Table of maximum zone-centre phonon frequency without LO shift and bulk modulus for crystals that contain lanthanum

The table lists the maximum zone-centre phonon frequency without LO shift and bulk modulus of 17 crystals that contain lanthanum, calculated with MACE-MPA-0 in MACE.

| crystal | structure | max. phonon at Γ, no LO shift (cm⁻¹) | bulk modulus (GPa) |
|---|---|---|---|
| La3In | Cu3Au type | 86.6 | 36.5 |
| La2CuSi | P4/mmm | 197.9 | 47.0 |
| LaGaGe | P-6m2 | 241.6 | 67.5 |
| Na2LaLuS4 | C2/m | 265.4 | 38.1 |
| La2Se2S | P-6m2 | 312.0 | 49.2 |
| LaGdRu4Si4 | Cmmm | 359.8 | 125.7 |
| La2Fe3Ru3Si4 | P2/m | 363.1 | 131.2 |
| LaGdCuO4 | I4mm | 483.0 | 135.5 |
| La3YCl4O4 | I4mm | 509.9 | 60.9 |
| Ba2LaCu2BiO7 | Pmm2 | 517.9 | 94.5 |
| LaScMn2O6 | P-3m1 | 681.6 | 146.3 |
| LaNbPb2O6 | C2/m | 695.8 | 97.1 |
| KLaSn2O6 | Pmm2 | 704.5 | 147.5 |
| CaLaAl2O6 | Fm-3m | 733.4 | 178.6 |
| NaLaZr2O6 | Cmmm | 737.3 | 148.9 |
| LaWO4 | Cmmm | 781.3 | 147.5 |
| LaYAl2O6 | Fm-3m | 793.3 | 196.8 |

Looking at the bulk modulus column, the highest value belongs to LaYAl2O6 (196.8 GPa) and the lowest to La3In (36.5 GPa). On the whole, the maximum zone-centre phonon frequency without LO shift is higher where the bulk modulus is higher. Against this tendency, LaGdRu4Si4 has a higher bulk modulus than La3YCl4O4 (125.7 GPa against 60.9 GPa) and still a lower maximum zone-centre phonon frequency without LO shift (359.8 cm⁻¹ against 509.9 cm⁻¹). A second exception involves La2Fe3Ru3Si4 and Ba2LaCu2BiO7. La2Fe3Ru3Si4 has the higher bulk modulus (131.2 GPa against 94.5 GPa), yet its maximum zone-centre phonon frequency without LO shift of 363.1 cm⁻¹ is lower than the 517.9 cm⁻¹ found for Ba2LaCu2BiO7.